Crystals of space group Cmmm and their density of states near the Fermi level, formation energy and mean nearest-neighbour distance

Calculations with the unnamed plane-wave code at the HSE06 level furnish the density of states near the Fermi level, formation energy and mean nearest-neighbour distance of the 19 crystals of space group Cmmm collected in the following table. Unlike the other columns, the mean atomic mass is fixed by the formula alone and was not calculated.

```json
[
  {"crystal": "AlWO4", "DOS within 0.2 eV of the Fermi level (states/eV per atom)": 0.056, "formation energy (eV/atom)": -2.458, "mean atomic mass (u)": 45.80, "mean nearest-neighbour distance (Å)": 1.90},
  {"crystal": "Al3Au5", "DOS within 0.2 eV of the Fermi level (states/eV per atom)": 0.178, "formation energy (eV/atom)": -0.273, "mean atomic mass (u)": 133.22, "mean nearest-neighbour distance (Å)": 2.72},
  {"crystal": "Hf4C3O", "DOS within 0.2 eV of the Fermi level (states/eV per atom)": 0.183, "formation energy (eV/atom)": -1.492, "mean atomic mass (u)": 95.75, "mean nearest-neighbour distance (Å)": 2.28},
  {"crystal": "Ti4C3O", "DOS within 0.2 eV of the Fermi level (states/eV per atom)": 0.230, "formation energy (eV/atom)": -1.489, "mean atomic mass (u)": 30.44, "mean nearest-neighbour distance (Å)": 2.12},
  {"crystal": "Zr3VC4", "DOS within 0.2 eV of the Fermi level (states/eV per atom)": 0.232, "formation energy (eV/atom)": -0.785, "mean atomic mass (u)": 46.58, "mean nearest-neighbour distance (Å)": 2.23},
  {"crystal": "V4C3O", "DOS within 0.2 eV of the Fermi level (states/eV per atom)": 0.273, "formation energy (eV/atom)": -0.912, "mean atomic mass (u)": 31.98, "mean nearest-neighbour distance (Å)": 2.01},
  {"crystal": "ZrTaCo4Si4", "DOS within 0.2 eV of the Fermi level (states/eV per atom)": 0.290, "formation energy (eV/atom)": -0.514, "mean atomic mass (u)": 62.02, "mean nearest-neighbour distance (Å)": 2.32},
  {"crystal": "Hf2TaN", "DOS within 0.2 eV of the Fermi level (states/eV per atom)": 0.325, "formation energy (eV/atom)": -0.807, "mean atomic mass (u)": 137.98, "mean nearest-neighbour distance (Å)": 2.19},
  {"crystal": "LaWO4", "DOS within 0.2 eV of the Fermi level (states/eV per atom)": 0.337, "formation energy (eV/atom)": -2.483, "mean atomic mass (u)": 64.46, "mean nearest-neighbour distance (Å)": 2.02},
  {"crystal": "TaNbMo4", "DOS within 0.2 eV of the Fermi level (states/eV per atom)": 0.343, "formation energy (eV/atom)": -0.165, "mean atomic mass (u)": 109.61, "mean nearest-neighbour distance (Å)": 2.73},
  {"crystal": "Hf2NbN", "DOS within 0.2 eV of the Fermi level (states/eV per atom)": 0.366, "formation energy (eV/atom)": -0.813, "mean atomic mass (u)": 115.97, "mean nearest-neighbour distance (Å)": 2.19},
  {"crystal": "TaWMo4", "DOS within 0.2 eV of the Fermi level (states/eV per atom)": 0.379, "formation energy (eV/atom)": -0.110, "mean atomic mass (u)": 124.77, "mean nearest-neighbour distance (Å)": 2.73},
  {"crystal": "Al7Ru", "DOS within 0.2 eV of the Fermi level (states/eV per atom)": 0.392, "formation energy (eV/atom)": -0.212, "mean atomic mass (u)": 36.24, "mean nearest-neighbour distance (Å)": 2.72},
  {"crystal": "AlWS4", "DOS within 0.2 eV of the Fermi level (states/eV per atom)": 0.437, "formation energy (eV/atom)": -0.561, "mean atomic mass (u)": 56.51, "mean nearest-neighbour distance (Å)": 2.34},
  {"crystal": "TiTaMo4", "DOS within 0.2 eV of the Fermi level (states/eV per atom)": 0.449, "formation energy (eV/atom)": -0.174, "mean atomic mass (u)": 102.10, "mean nearest-neighbour distance (Å)": 2.70},
  {"crystal": "AlWSe4", "DOS within 0.2 eV of the Fermi level (states/eV per atom)": 0.467, "formation energy (eV/atom)": -0.307, "mean atomic mass (u)": 87.78, "mean nearest-neighbour distance (Å)": 2.47},
  {"crystal": "V5Ir", "DOS within 0.2 eV of the Fermi level (states/eV per atom)": 0.526, "formation energy (eV/atom)": -0.414, "mean atomic mass (u)": 74.49, "mean nearest-neighbour distance (Å)": 2.51},
  {"crystal": "HfMo2N", "DOS within 0.2 eV of the Fermi level (states/eV per atom)": 0.533, "formation energy (eV/atom)": -0.418, "mean atomic mass (u)": 96.10, "mean nearest-neighbour distance (Å)": 2.14},
  {"crystal": "Ba3Ni", "DOS within 0.2 eV of the Fermi level (states/eV per atom)": 0.732, "formation energy (eV/atom)": 0.038, "mean atomic mass (u)": 117.67, "mean nearest-neighbour distance (Å)": 3.09}
]
```

Taken as a whole, the table shows the formation energy increasing with the mean nearest-neighbour distance, albeit not in every case. Compare Hf4C3O with HfMo2N. With 2.28 Å against 2.14 Å, Hf4C3O has a larger mean nearest-neighbour distance, yet its formation energy of -1.492 eV/atom is lower than the -0.418 eV/atom of HfMo2N. No crystal in the table exceeds Ba3Ni in formation energy (0.038 eV/atom), and none falls below LaWO4 (-2.483 eV/atom).